All values of elastic constant C33 and density of states near the Fermi level in this table come from PBEsol calculations performed with Quantum ESPRESSO on 16 crystals of three elements.

```
crystal            C33 (GPa)  DOS within 0.2 eV of the Fermi level (states/eV per atom)
WSi3C4 (P3m1)          527.5                                                        0.2
Zr2PC (R-3m)           310.2                                                        0.3
Zr3CN2 (P-3m1)         448.7                                                        0.3
ScCu2Si2 (I4/mmm)      251.6                                                        0.2
VMo2N3 (R32)           854.9                                                        0.5
NaPbO2 (P4/mmm)        310.1                                                        0.2
MoSi3C4 (P3m1)         513.0                                                        0.2
NaCdO2 (P4/mmm)        217.7                                                        1.0
NbMoN (P3m1)           425.1                                                        0.6
SiGe2Sn3 (P3m1)        104.6                                                        0.2
NaMoO2 (R-3m)          295.7                                                        0.3
Hf2TiN3 (P-3m1)        470.7                                                        0.3
LaIr2Si2 (I4/mmm)      225.3                                                        0.4
NaHgF2 (R-3m)          158.7                                                        0.3
Zr2CN (P4/mmm)         541.4                                                        0.3
BaFe2P2 (I4/mmm)       118.8                                                        0.5
```

Across the table, the elastic constant C33 ranges from 104.6 GPa for SiGe2Sn3 to 854.9 GPa for VMo2N3. Within this set, the density of states near the Fermi level does not follow the elastic constant C33 in any obvious way. Splitting the table into the 5 crystals that contain nitrogen and the rest gives mean values of elastic constant C33 of 548.2 GPa and 275.7 GPa, respectively.